Calculated volume per atom, elastic constant C44, shear modulus and maximum zone-centre phonon frequency without LO shift, crystals of space group P-4m2

We calculate volume per atom, elastic constant C44, shear modulus and maximum zone-centre phonon frequency without LO shift for 11 crystals of space group P-4m2 with PET-OMat-S, running UPET, and list the results below.

| crystal | volume per atom (Å³) | C44 (GPa) | shear modulus (GPa) | max. phonon at Γ, no LO shift (cm⁻¹) |
|---|---|---|---|---|
| TiAl2GaSb4 | 30.7 | 14.9 | 15.72 | 314.1 |
| Al2GaInSb4 | 31.7 | 31.9 | 24.21 | 315.9 |
| La2CoCuSb4 | 24.7 | 22.8 | 26.16 | 184.8 |
| AlInAs2 | 26.4 | 40.5 | 31.29 | 336.0 |
| Mn3In2Co3 | 14.3 | 74.7 | 35.80 | 246.1 |
| MnAl2ReSn2 | 18.4 | 51.1 | 51.18 | 298.9 |
| CrAl2FeGe2 | 15.0 | 58.4 | 59.36 | 329.1 |
| V3Ga2Fe3N2 | 11.5 | 40.5 | 67.88 | 658.7 |
| Hf2SiGeSe2 | 18.6 | 74.2 | 68.65 | 300.8 |
| Mn3Co3Pt2 | 12.7 | 113.4 | 81.86 | 244.1 |
| Mn4Co2SiSn | 12.3 | 125.4 | 85.13 | 326.9 |

The maximum zone-centre phonon frequency without LO shift spans from 184.8 cm⁻¹ for La2CoCuSb4 to 658.7 cm⁻¹ for V3Ga2Fe3N2. Comparing the volume per atom with the maximum zone-centre phonon frequency without LO shift across the table reveals no clear pattern. For the 3 entries that contain gallium, the mean maximum zone-centre phonon frequency without LO shift comes to 429.6 cm⁻¹. The other entries give 283.3 cm⁻¹. Calculations of this kind leave open whether every crystal here can be made. Some of them exist only on paper.